## A table of densities of states near the Fermi level for crystals that contain copper

Using PBE in Quantum ESPRESSO 7.5, we calculated the densities of states near the Fermi level of 8 crystals that contain copper, and the results are listed below. Structure relaxation was done separately, with PBEsol, ahead of the calculations reported here. For mean atomic mass, the formula is all that is needed, so this column is not a calculated property.

```
crystal,DOS within 0.2 eV of the Fermi level (states/eV per atom),mean atomic mass (u)
SrCuPbO4 (I4mm),0.32,60.34
CuO (P4_2/mmc),0.55,39.77
Cu3Pd (Cu3Au type),0.36,74.26
CoCuSi2 (Pmn2_1),0.35,44.66
VCu4O4 (I-4),0.53,41.01
Cu3Sb (Pmmn),0.28,78.10
MgCuH3F (Amm2),0.08,18.31
YAlCu (P-62m),0.53,59.81
```

Of all entries, CuO has the highest density of states near the Fermi level at 0.55 states/eV per atom, and MgCuH3F has the lowest density of states near the Fermi level at 0.08 states/eV per atom. There is no obvious link between mean atomic mass and density of states near the Fermi level among these crystals.